The change in volume per atom and distance to the site's neighbours given here for 10 point defects in crystals that contain platinum are results of PET-OMat-S calculations run in UPET.

```
crystal     crystal structure                      defect  change in volume (%)  mean distance to neighbours (Å)
TiAlCoPt                 Pmmm                      25% Ni                -1.988                            2.658
Pt2Bi2O7                Fd-3m  Cr-doped, cell of 44 atoms                -0.800                            2.049
Al4CuPt                  I422  Si-doped, cell of 24 atoms                -0.542                            2.989
PtBi2                    P31m  Pd-doped, cell of 27 atoms                -0.364                            2.897
LaGa2Pt3               P6/mmm                    16.7% Al                -0.205                            2.581
NiPt                     R-3m  Pd-doped, cell of 32 atoms                -0.097                            2.673
Pt3IrSi4                   Pm                    8.33% Ag                 0.636                            2.705
Fe2Ni9Pt               P4/mmm                    11.1% Cu                 0.861                            2.530
PdPt3Si2                 C222  Au-doped, cell of 24 atoms                 1.048                            2.751
ZnAl2Ga2Pt                R3m                    12.5% Cd                 1.420                            2.686
```

Of all entries, Si-doped Al4CuPt has the largest distance to the site's neighbours (2.989 Å) and Cr-doped Pt2Bi2O7 the smallest distance to the site's neighbours (2.049 Å). Sorting by the distance to the site's neighbours gives no clear order in the change in volume per atom. A similar distance to the site's neighbours does not imply a similar change in volume per atom: Pd-doped NiPt and ZnAl2Ga2Pt with 12.5% Cd have distances to the site's neighbours of 2.673 Å and 2.686 Å but changes in volume per atom of -0.097 % and 1.420 %.